### Calculated mean nearest-neighbour distance and band gap for films that contain arsenic

The table below lists the mean nearest-neighbour distance and band gap of 11 films that contain arsenic. All values were calculated with PBEsol in the unnamed plane-wave code.

```
crystal,crystal structure,film,mean nearest-neighbour distance (Å),band gap (eV)
Y4ScAs5(100),I4/m,9.0 Å,2.735,0.00
HfTiGa2As2(100),C2,6.7 Å,2.642,0.00
Ga3InSbAs3(010),Cm,10.4 Å,2.491,0.62
Ga2AgAsSe2(100),I-4m2,6.0 Å,2.446,0.00
AlAs(110),zinc blende,18.1 Å,2.445,0.85
EuFe2As2(101),I4/mmm,11.0 Å,2.415,0.00
Ga4SbAsP2(11-20),R3m,8.0 Å,2.399,0.88
Ga2InAsP2(010),Imm2,12.0 Å,2.398,0.56
Ni2SbAs(11-20),P-6m2,3.8 Å,2.340,0.00
NiAs(010),Cmc2_1,5.4 Å,2.288,0.00
Ni2AsP(11-20),P-6m2,5.2 Å,2.239,0.00
```

The mean nearest-neighbour distance ranges from 2.239 Å for Ni2AsP(11-20) up to 2.735 Å for Y4ScAs5(100). Comparing the mean nearest-neighbour distance with the band gap does not show a clear pattern in this table. Although the mean nearest-neighbour distance of EuFe2As2(101) (2.415 Å) is almost equal to that of Ga4SbAsP2(11-20) (2.399 Å), the band gap differs clearly: 0.00 eV against 0.88 eV.